Results for crystals of three elements: elastic constant C33 and shear modulus

Calculations with PET-MAD-S 1.6 in UPET 0.3.1 have given us the elastic constant C33 and shear modulus of 7 crystals of three elements, which are set out in the table below. The column for mean atomic mass is derived from the formulas alone and required no calculation.

```
crystal           C33 (GPa)  mean atomic mass (u)  shear modulus (GPa)
TaNb4N5 (I4/m)        626.0                 62.26                109.4
MgTiB4 (P6/mmm)       315.5                 19.24                147.8
TiNbRu2 (P4/mmm)      297.0                 85.73                 83.2
La3AgIr8 (R3m)        275.9                171.86                 51.2
In2SbP (P3m1)         104.5                 95.59                 23.4
Li4AsH (I4_1/a)        72.3                 17.28                 15.0
KGaF4 (I-4m2)          38.9                 30.80                 15.2
```

Of all the entries, MgTiB4 shows the highest shear modulus, namely 147.8 GPa, and Li4AsH the lowest, namely 15.0 GPa. On the whole, crystals with a higher shear modulus also tend to have a higher elastic constant C33, although the trend is not without exceptions. This tendency does not hold everywhere. MgTiB4 has a higher shear modulus than TaNb4N5 (147.8 GPa against 109.4 GPa), yet its elastic constant C33 of 315.5 GPa is lower than the 626.0 GPa of TaNb4N5.